**Computed isotopically pure lattice thermal conductivity at 300 K and longitudinal speed of sound of crystals that contain lithium**

Calculations with PBEsol in Quantum ESPRESSO 7.5 were carried out for 8 crystals that contain lithium. The table lists the resulting isotopically pure lattice thermal conductivity at 300 K and longitudinal speed of sound.

| crystal | structure | lattice thermal conductivity at 300 K, single isotopes (W/(m K)) | longitudinal speed of sound (km/s) |
|---|---|---|---|
| LiMgAs | half-Heusler | 9.8 | 5.70 |
| LiMgP | half-Heusler | 11.3 | 7.63 |
| LiZnP | half-Heusler | 10.4 | 6.23 |
| LiBeAs | P4/nmm | 10.3 | 5.45 |
| LiGeBSe4 | I-4 | 5.2 | 3.65 |
| Li3P | P6_3/mmc | 3.2 | 7.67 |
| Li2Se | antifluorite | 12.0 | 4.93 |
| Li2CN2 | I4/mmm | 15.0 | 6.87 |

The data showed no consistent trend between the isotopically pure lattice thermal conductivity at 300 K and the longitudinal speed of sound. Li3P came out with the highest longitudinal speed of sound, 7.67 km/s. At the other end, LiGeBSe4 gave 3.65 km/s. Averaged over the 3 crystals that contain phosphorus, the longitudinal speed of sound was 7.18 km/s. For the rest it was 5.32 km/s.